The volume per atom and density of crystals that contain tantalum

The following table gives calculated values for 17 crystals that contain tantalum: the volume per atom and density, obtained with PBE+D3(BJ) in VASP. Unlike the other columns, the mean atomic mass comes from the formula alone and was not calculated.

| crystal | mean atomic mass (u) | volume per atom (Å³) | density (g/cm³) |
|---|---|---|---|
| TaCuF3 (cubic perovskite) | 60 | 14.6 | 6.86 |
| KTaO3 (cubic perovskite) | 54 | 12.9 | 6.92 |
| TaS2 (P6_3/mmc) | 82 | 18.4 | 7.36 |
| LiTaO3 (R3c) | 47 | 10.5 | 7.43 |
| TaSe2 (CdI2 type) | 113 | 21.0 | 8.94 |
| TaSi2 (P6_222) | 79 | 14.2 | 9.25 |
| LaTaNO2 (Imma) | 73 | 13.1 | 9.25 |
| Ta4S4Br (P-3m1) | 104 | 18.5 | 9.28 |
| TaIrTe4 (Pmn2_1) | 147 | 25.2 | 9.69 |
| TaP (I4_1md) | 106 | 15.4 | 11.41 |
| TaTe (CsCl type) | 154 | 19.3 | 13.29 |
| TaRu (P4/mmm) | 141 | 15.6 | 15.03 |
| TaRu (CsCl type) | 141 | 15.6 | 15.04 |
| Ta2N (CdI2 type) | 125 | 13.3 | 15.69 |
| Ta2N (P-31m) | 125 | 13.2 | 15.78 |
| Ta2H (C222) | 121 | 12.7 | 15.83 |
| Ta4O (P4/mmm) | 148 | 15.3 | 16.10 |

Crystals with a higher density tend to have a higher mean atomic mass as well, though not without exception. An exception can be seen in Ta2H and TaIrTe4. With a density of 15.83 g/cm³ against 9.69 g/cm³, Ta2H has the higher density, and still its mean atomic mass is lower: 121 u against 147 u for TaIrTe4. For TaIrTe4 the lower density follows from the space its atoms occupy. Each atom has 25.2 Å³, while in Ta2H each has 12.7 Å³, and this outweighs the heavier atoms of TaIrTe4. The tendency is broken once more by Ta2N (P-31m) and TaTe. For Ta2N (P-31m) we find a density of 15.78 g/cm³, and for TaTe one of 13.29 g/cm³, so Ta2N (P-31m) has the higher density. Its mean atomic mass, however, is 125 u and therefore lower than the 154 u found for TaTe. The heavier atoms of TaTe do not make it denser than Ta2N (P-31m), because they take up more room: 19.3 Å³ per atom compared with 13.2 Å³. The highest density belongs to Ta4O, at 16.10 g/cm³. The lowest density belongs to TaCuF3, at 6.86 g/cm³.